Here we turn to 7 crystals that contain aluminium. Their elastic constant C33 and minimum direct gap, as calculated with r2SCAN in the unnamed plane-wave code, are listed in the table that follows.

| crystal | structure | C33 (GPa) | minimum direct gap (eV) |
|---|---|---|---|
| AlGaIn2O6 | P-6m2 | 315.6 | 2.82 |
| Ga3AlN4 | R-3m | 594.3 | 2.28 |
| AlInAs2 | I-42d | 98.9 | 1.30 |
| YAlInN3 | P3m1 | 406.2 | 2.39 |
| CaAl2Te4 | P-42m | 39.0 | 1.87 |
| Al3GaO6 | R-3 | 351.9 | 5.81 |
| ScAlN2 | P4/mmm | 409.2 | 1.13 |

Comparing the elastic constant C33 with the minimum direct gap, we find no clear pattern connecting the two for these crystals. For the 3 crystals that contain gallium, the mean minimum direct gap is 3.64 eV, and for all the others it is 1.67 eV. In the table, Al3GaO6 has the largest minimum direct gap and ScAlN2 the smallest, with values of 5.81 eV and 1.13 eV respectively.